## Point defects in crystals that contain iodine: defect formation energy and maximum shift of a host atom

This table gives calculated values of the defect formation energy and maximum shift of a host atom for 12 point defects in crystals that contain iodine, with every calculation done in SevenNet at the SevenNet-0 level.

\begin{tabular}{lrrrr}
\hline
crystal & crystal structure & defect & defect formation energy (eV) & max. shift of a host atom (Å) \\
\hline
MgHf2IN3 & P4/mmm & N vacancy (6-fold site), cell of 27 atoms & 3.24 & 0.367 \\
La2C2IBr & – & La vacancy (5-fold site), sheet, cell of 23 atoms & 3.13 & 0.523 \\
Li4IN & R-3m & I vacancy, cell of 23 atoms & 2.95 & 0.090 \\
TlI & I4/mmm & Tl interstitial, +1\% biaxial strain in the (001) plane, cell of 33 atoms & 1.60 & 0.435 \\
PbIF & – & I vacancy, sheet, cell of 23 atoms & 1.63 & 0.191 \\
K4I3Cl & Pm-3m & K interstitial, cell of 33 atoms & -1.04 & 1.127 \\
FePI & Pmn2\_1 & P vacancy, cell of 23 atoms & 1.90 & 0.537 \\
LaBi2IO4 & P4/mmm & Xe interstitial, cell of 33 atoms & 4.67 & 2.347 \\
MgCdI4 & – & I vacancy (next to 1 Cd and 2 Mg), sheet, cell of 35 atoms & 1.30 & 0.366 \\
SrI2 & Pnma & Sr vacancy, cell of 23 atoms & 4.64 & 0.164 \\
Cs2SnI6 & Fm-3m & Sn vacancy, cell of 35 atoms & 4.00 & 0.227 \\
CsRbI2 & R-3m & I vacancy, cell of 27 atoms & 1.71 & 0.362 \\
\hline
\end{tabular}

There is no clear link between the defect formation energy and the maximum shift of a host atom in the data collected here. The Xe interstitial in LaBi2IO4 and the Sr vacancy in SrI2 have nearly the same defect formation energy (4.67 eV and 4.64 eV), but their maximum shift of a host atom differs clearly, being 2.347 Å for the Xe interstitial in LaBi2IO4 and 0.164 Å for the Sr vacancy in SrI2. At 2.347 Å, the maximum shift of a host atom of the Xe interstitial in LaBi2IO4 is the largest in the table, whereas the I vacancy in Li4IN has the smallest maximum shift of a host atom, with 0.090 Å. The defects are taken to be neutral, and their energies are given for atoms exchanged with the pure elements.